**Results for crystals that contain silver: volume per atom, formation energy and maximum atomic spin moment**

Below are the volume per atom, formation energy and maximum atomic spin moment of 9 crystals that contain silver. They were calculated, not measured. The method was PBE+U, and the program was VASP. The column of mean atomic mass was not calculated. It is derived from each formula. Calculations of this kind leave open whether each crystal can be made. Some of the crystals exist only on paper.

```
crystal     structure  mean atomic mass (u)  volume per atom (Å³)  formation energy (eV/atom)  max. spin moment of an atom (μB)
Eu2Ag12As7        P-6                101.09                  20.6                      −0.153                              6.72
MnAg3I6O18        P-1                 51.00                  15.5                      −0.861                              3.94
TiMnAgO4         Pnma                 39.24                  12.4                      −2.205                              3.93
CrFeAg2F7        Imma                 41.51                  14.3                      −2.274                              3.79
RbNiAgF5         Imma                 43.38                  16.6                      −2.201                              1.81
NiAgP2O7           Cc                 30.95                  13.9                      −1.983                              1.80
K2NiAgF6        Fm-3m                 35.87                  15.2                      −2.380                              1.74
VCuAgO3          Pnna                 45.06                  11.5                      −1.380                              1.26
CoAgSnO4         Imma                 49.93                  12.2                      −1.359                              0.00
```

The maximum atomic spin moment ranges from 0.00 μB for CoAgSnO4 to 6.72 μB for Eu2Ag12As7. Where the maximum atomic spin moment is larger, the volume per atom is mostly larger too. Compare TiMnAgO4 with K2NiAgF6. TiMnAgO4 has the larger maximum atomic spin moment of the two, 3.93 μB against 1.74 μB. Its volume per atom is still smaller, 12.4 Å³ against 15.2 Å³. This pair is an exception.